Formation energy and volume per atom of crystals that contain nitrogen

Here are 15 crystals that contain nitrogen with their formation energy and volume per atom. The values come from PBEsol calculations run in the unnamed plane-wave code.

```
crystal     structure  formation energy (eV/atom)  volume per atom (Å³)
ZrTi2Cr2N5        R3m                     -1.3134                 9.468
NbCrN2          Fd-3m                     -0.8226                 9.489
HfTi3N4         P-6m2                     -1.7930                 9.848
Ti2Ta3NbN6      P-6m2                     -1.4716                10.077
TaNb7N8         P-6m2                     -1.3121                10.437
Ta5W5N12         P321                     -0.8220                10.599
Ta3NbC2N2      I4/mmm                     -0.8849                10.716
GaInN2         P4/mmm                      0.1223                11.174
WMoN            I-4m2                     -0.3240                11.835
Al2Ga3SbN6       P3m1                     -0.5813                11.942
Ge3Sn3N8           C2                      0.0864                12.908
InB3P2N2           Cm                     -0.0684                12.992
V3In3N8           P-6                     -0.2642                14.710
AlGa3As2N2         Cm                     -0.2961                16.172
AlIn2PN2           Pm                     -0.2021                16.347
```

Crystals with a higher formation energy mostly have a larger volume per atom as well, though not in every case. Compare GaInN2 and AlGa3As2N2: GaInN2 has a formation energy of 0.1223 eV/atom and AlGa3As2N2 one of -0.2961 eV/atom, so GaInN2 has the higher formation energy. Its volume per atom is smaller, though: 11.174 Å³ for GaInN2, 16.172 Å³ for AlGa3As2N2.